Calculated volume per atom, density of states near the Fermi level, density and formation energy of crystals of space group Pmm2

The volume per atom, density of states near the Fermi level, density and formation energy listed here for 10 crystals of space group Pmm2 are calculated values. We obtained them with LAK in VASP 6.6.1.

| crystal | volume per atom (Å³) | DOS within 0.2 eV of the Fermi level (states/eV per atom) | density (g/cm³) | formation energy (eV/atom) |
|---|---|---|---|---|
| TaVN2 | 10.005 | 0.06 | 10.78 | -1.21 |
| NbVN2 | 10.140 | 0.09 | 7.04 | -1.13 |
| VWN2 | 9.591 | 0.49 | 11.38 | -0.75 |
| TaWC2 | 11.189 | 0.62 | 14.43 | -0.14 |
| NbWC2 | 11.226 | 0.62 | 11.12 | -0.12 |
| VWC2 | 10.085 | 0.75 | 10.65 | -0.08 |
| TiWC2 | 10.867 | 0.66 | 9.77 | -0.07 |
| IrRu3 | 14.177 | 0.85 | 14.51 | -0.06 |
| CoNiSiGe | 12.188 | 0.51 | 7.44 | -0.02 |
| PtRu3 | 14.509 | 1.10 | 14.26 | 0.04 |

- Of the crystals listed, PtRu3 has the highest density of states near the Fermi level (1.10 states/eV per atom) and TaVN2 the lowest (0.06 states/eV per atom).
- As a rule, the formation energy is higher where the density of states near the Fermi level is higher. This is a tendency, not a strict law.
- VWC2 and CoNiSiGe go against this tendency. VWC2 has the higher density of states near the Fermi level of the two (0.75 states/eV per atom against 0.51 states/eV per atom), yet its formation energy (-0.08 eV/atom) is lower than that of CoNiSiGe (-0.02 eV/atom).
- The 3 crystals that contain nitrogen have a mean density of states near the Fermi level of 0.21 states/eV per atom. The others have a mean of 0.73 states/eV per atom.